## Computed minimum direct gaps for crystals of three elements

For 10 crystals of three elements, we calculated the minimum direct gaps with PBE, using FLEUR, and the results are collected in the table below. The calculations start from structures that had already been relaxed with r2SCAN. Unlike the other columns, the mean atomic mass comes from the formula rather than from the calculations.

```
crystal         structure  minimum direct gap (eV)  mean atomic mass (u)
Hf2TiO6             P-3m1                    1.976                 55.65
KNbSe3                R3m                    0.674                 73.78
GaAlSb2             P-4m2                    0.517                 85.06
NaNbO3                R3m                    3.428                 32.78
Cd2TeSe              P3m1                    0.161                107.85
GaAlP2              P-4m2                    1.691                 39.66
Li2AgSb             F-43m                    0.185                 60.88
Sr2Cl2O              Cmmm                    3.811                 52.43
BaTiO3   cubic perovskite                    1.917                 46.64
K3AuO               Pm-3m                    0.576                 66.05
```

The values of the minimum direct gap span from 0.161 eV, found for Cd2TeSe, to 3.811 eV, found for Sr2Cl2O. There is a broad tendency for the mean atomic mass to be lower in crystals whose minimum direct gap is larger. Compare Hf2TiO6 with GaAlP2. The minimum direct gap is larger for Hf2TiO6 (1.976 eV against 1.691 eV), but the mean atomic mass of Hf2TiO6 is higher (55.65 u against 39.66 u). The same kind of exception also appears for KNbSe3 and Li2AgSb, where the larger minimum direct gap belongs to KNbSe3 (0.674 eV against 0.185 eV) and yet the mean atomic mass of KNbSe3 is higher, at 73.78 u compared with 60.88 u for Li2AgSb. Averaged over the 5 crystals that contain oxygen, the minimum direct gap is 2.342 eV, compared with 0.646 eV for the remaining ones.